**Crystals of space group P4/mmm: formation energy, mean nearest-neighbour distance and degree of spin polarisation near the Fermi level**

The table holds calculated formation energy, mean nearest-neighbour distance and degree of spin polarisation near the Fermi level. It covers 14 crystals of space group P4/mmm. The calculations used PBEsol in GPAW. The mean atomic mass is taken directly from the formula.

```
crystal     formation energy (eV/atom)  mean nearest-neighbour distance (Å)  mean atomic mass (u)  degree of spin polarisation (%)
CaFeO2                          −2.047                                 2.04                    32                             57.8
BaCaRu2O6                       −1.798                                 2.11                    48                              5.8
TiAlCo2                         −0.562                                 2.50                    48                             22.1
La2VNiO6                        −2.634                                 2.06                    48                             51.0
La2VZnO6                        −2.710                                 2.06                    49                             75.7
Ti3Co                           −0.211                                 2.61                    51                              5.2
La2ScRuO6                       −2.752                                 2.14                    52                             22.8
MnFe4Co3                         0.016                                 2.42                    57                              7.5
CoNi                             0.004                                 2.43                    59                             72.0
FeCoNi5Pd                        0.000                                 2.47                    64                             77.0
ZrVSe4                          −0.696                                 2.71                    76                             55.3
CoPd                             0.085                                 2.62                    83                             75.9
MnFe2CoPt2                      −0.118                                 2.55                   103                             40.4
AgRu                             0.656                                 2.62                   104                              3.2
```

ZrVSe4 has the largest mean nearest-neighbour distance in the table, 2.71 Å. CaFeO2 has the smallest mean nearest-neighbour distance, 2.04 Å. There is a positive tendency. Where the mean nearest-neighbour distance is larger, the mean atomic mass is mostly higher too. An exception: TiAlCo2 has a larger mean nearest-neighbour distance than La2ScRuO6 (2.50 Å against 2.14 Å). Its mean atomic mass is lower all the same (48 u against 52 u). Ti3Co is also an exception. Its mean nearest-neighbour distance is larger than that of CoNi, 2.61 Å against 2.43 Å. Yet its mean atomic mass is lower: 51 u against 59 u. The mean nearest-neighbour distance is almost equal for Ti3Co (2.61 Å) and CoPd (2.62 Å). The mean atomic mass is not: 51 u against 83 u.